Below are 16 point defects in crystals that contain hafnium with their substitution energy and distance to the site's neighbours. All values were calculated with PBEsol in the unnamed plane-wave code.

| crystal | crystal structure | defect | substitution energy (eV) | mean distance to neighbours (Å) |
|---|---|---|---|---|
| ZrHfH4 | Imma | Ta-doped, cell of 24 atoms | 1.603 | 1.966 |
| SrHfO3 | I4/mcm | Zr-doped, cell of 40 atoms | 0.246 | 2.081 |
| Hf2CN | P-3m1 | Ti-doped, cell of 36 atoms | 0.436 | 2.241 |
| HfTi7N4 | Amm2 | S-doped, cell of 24 atoms | 1.821 | 2.257 |
| HfNb3O8 | Immm | F-doped, cell of 24 atoms | 0.368 | 2.264 |
| Hf2Ti4C3N3 | Cm | Si-doped, cell of 24 atoms | 3.286 | 2.332 |
| Hf5C2N3 | R-3m | O-doped, cell of 30 atoms | -3.309 | 2.346 |
| Hf2Ni2Si3 | Cmcm | Ge-doped, cell of 28 atoms | 0.517 | 2.362 |
| HfSiC2 | P3m1 | P-doped, cell of 36 atoms | -0.977 | 2.410 |
| ZrHf3Mo2N6 | R3 | Pb-doped, cell of 48 atoms | 5.664 | 2.536 |
| HfTiSe4 | – | Zr-doped, sheet, cell of 36 atoms | -0.036 | 2.653 |
| Zr2HfTaS8 | – | Y-doped, sheet, cell of 24 atoms | -0.433 | 2.671 |
| HfSi2 | Cmcm | Sb-doped, cell of 30 atoms | 1.185 | 2.782 |
| HfTaNb2S8 | – | Te-doped, sheet, cell of 36 atoms | 1.060 | 2.784 |
| Sr2HfRuO6 | I4/m | Na-doped, cell of 30 atoms | 3.020 | 2.840 |
| Hf2Au | I4/mmm | Ti-doped, −0.75% biaxial strain in the (001) plane, cell of 27 atoms | 0.234 | 3.021 |

I can't see any clear relation between substitution energy and distance to the site's neighbours in this table. Of all the crystals here, Ti-doped Hf2Au has the largest distance to the site's neighbours (3.021 Å) and Ta-doped ZrHfH4 the smallest (1.966 Å).

The defect energies are for neutral defects, with atoms exchanged with the pure elements.